For 10 crystals that contain indium, we calculated the band gaps with WC, using FLEUR MaX-R8.1, and collect the results here. Before these calculations, the crystal structures were relaxed with HSE06. The mean atomic mass is not a calculated result but follows from the formula.

| crystal | mean atomic mass (u) | band gap (eV) |
|---|---|---|
| GaInAsP (Pmm2) | 73 | 0.18 |
| InAgO2 (R-3m) | 64 | 0.26 |
| ScInS2 (P6_3/mmc) | 56 | 0.42 |
| GaInCu2S4 (I-4) | 55 | 0.35 |
| YInO3 (R3c) | 50 | 2.67 |
| YAlIn2N4 (Cmmm) | 50 | 0.47 |
| AlGaIn2N4 (Cmmm) | 48 | 0.72 |
| ScAlIn2N4 (Cmmm) | 45 | 1.04 |
| YSc2InN4 (P2/m) | 44 | 0.73 |
| YScAlInN4 (P2/m) | 41 | 1.42 |

As the mean atomic mass rises, the band gap mostly drops, though not in every case. Despite a mean atomic mass of 50 u, higher than the 44 u of YSc2InN4, YInO3 has a band gap of 2.67 eV, which is larger than the 0.73 eV of YSc2InN4. In this set, the band gap is largest for YInO3 (2.67 eV) and smallest for GaInAsP (0.18 eV). Mean band gap: 1.32 eV for the 4 crystals that contain yttrium, 0.49 eV for the others.